The change in volume per atom and maximum gap near the Fermi level of 8 point defects in crystals that contain sulfur are given in the table below. None of these values is measured: each was calculated with PBE in VASP 6.6.1.

```
crystal	crystal structure	defect	change in volume (%)	max. gap near the Fermi level (eV)
NaLi4Ag3S4	P-43m	12.5% Pb	7.485	0.96
MgCd3S4	Amm2	8.33% In	1.179	1.31
Pb2TeS	R-3m	25% Se, −1.5% biaxial strain in the (0001) plane	0.877	0.35
CdPb3S4	R-3m	In-doped, cell of 32 atoms	0.591	0.52
ZnCdSeS	R3m	Ag-doped, cell of 28 atoms	0.466	0.74
Pb6SeS5	C2/m	5.56% Bi	-0.065	0.46
Cu3AsS4	Pmn2_1	Si-doped, cell of 32 atoms	-1.169	1.17
Zn3CdSe2S2	P3m1	N-doped, cell of 32 atoms	-3.196	0.88
```

Of the crystals in the table, NaLi4Ag3S4 with 12.5% Pb has the largest change in volume per atom (7.485 %) and N-doped Zn3CdSe2S2 has the smallest change in volume per atom (-3.196 %). In this table there is no clear relationship between the change in volume per atom and the maximum gap near the Fermi level. The 3 crystals that contain selenium have a mean change in volume per atom of -0.932 %, whereas the others have a mean of 1.793 %.